For 19 crystals of space group Imma, the band gap, formation energy and mean nearest-neighbour distance were calculated with r2SCAN using the unnamed plane-wave code, and the results are given below. The column for mean atomic mass follows from the formula of each crystal and does not depend on the calculations.

```
crystal    band gap (eV)  formation energy (eV/atom)  mean nearest-neighbour distance (Å)  mean atomic mass (u)
LaLuZr2O7            3.6                      −3.751                                2.137                 55.30
YAlO3                5.0                      −3.623                                1.956                 32.78
BaHfCr2O7            0.0                      −2.646                                1.981                 48.35
Ta2ZnCdO7            2.4                      −2.452                                2.019                 59.24
Nb2ZnCdO7            2.3                      −2.303                                2.019                 43.24
ZnAlInO4             2.8                      −2.255                                1.970                 38.74
LiTaTeO6             3.1                      −1.996                                1.990                 45.72
LiWSbO6              3.4                      −1.951                                1.982                 45.39
Co2RuO4              0.0                      −1.173                                1.940                 40.42
LiBiTeO6             0.8                      −1.089                                2.008                 48.83
Co2PtO4              0.4                      −0.942                                1.993                 53.85
HfSnTe4              0.0                      −0.530                                2.907                134.60
ZnCdGeS4             0.4                      −0.526                                2.431                 54.09
WSnS4                0.0                      −0.515                                2.435                 71.80
CoNiSi4              0.0                      −0.429                                2.293                 38.33
VIr2W                0.0                      −0.364                                2.559                154.81
Ti2CdSi              0.0                      −0.261                                2.708                 59.06
FeCoSi4              0.0                      −0.242                                2.306                 37.85
TiCoCu               0.0                      −0.060                                2.482                 56.78
```

The mean nearest-neighbour distance ranges from 1.940 Å for Co2RuO4 to 2.907 Å for HfSnTe4. Crystals with a larger mean nearest-neighbour distance mostly have a higher formation energy as well. Compared with Co2RuO4, LaLuZr2O7 has a larger mean nearest-neighbour distance (2.137 Å against 1.940 Å) but a lower formation energy (−3.751 eV/atom against −1.173 eV/atom), which runs against the trend. The tendency also fails for HfSnTe4 and FeCoSi4. Although HfSnTe4 has the larger mean nearest-neighbour distance, 2.907 Å against 2.306 Å for FeCoSi4, its formation energy of −0.530 eV/atom is lower than that of FeCoSi4, which is −0.242 eV/atom. With a mean nearest-neighbour distance of 1.981 Å, BaHfCr2O7 is very close to Co2PtO4 (1.993 Å), but its formation energy of −2.646 eV/atom differs clearly from the −0.942 eV/atom of Co2PtO4.